Computed effective electron mass, band gap and effective hole mass for crystals that contain niobium

For 7 crystals that contain niobium I calculated effective electron mass, band gap and effective hole mass with vdW-DF2. The runs were done in SIESTA, and the results are in the table. Structures were not relaxed at this level but taken from an r2SCAN relaxation. Mean atomic mass comes from the formula alone, not from the calculations.

| crystal | mean atomic mass (u) | electron mass (mₑ) | band gap (eV) | hole mass (mₑ) |
|---|---|---|---|---|
| Nb2S5 (C2/c) | 49.44 | 0.237 | 0.37 | 0.574 |
| K2NbSbO6 (Amm2) | 38.89 | 0.252 | 0.51 | 1.351 |
| NaLiNb2O6 (R3) | 31.17 | 1.359 | 3.26 | 2.646 |
| Sc2TaNbO8 (I-4) | 40.98 | 2.496 | 3.32 | 1.780 |
| La2TaNbO8 (P2) | 56.64 | 2.323 | 3.45 | 1.991 |
| Lu2TaNbO8 (P2) | 62.65 | 4.259 | 3.49 | 1.814 |
| Y2TaNbO8 (P2) | 48.30 | 3.711 | 3.52 | 1.868 |

As a rule, band gap and effective electron mass go up together here: a larger band gap mostly comes with a larger effective electron mass. La2TaNbO8 goes against this: its band gap is larger than that of Sc2TaNbO8 (3.45 eV against 3.32 eV), yet its effective electron mass is smaller (2.323 mₑ against 2.496 mₑ). The band gap of Y2TaNbO8 is the largest in the set (3.52 eV), and that of Nb2S5 is the smallest (0.37 eV).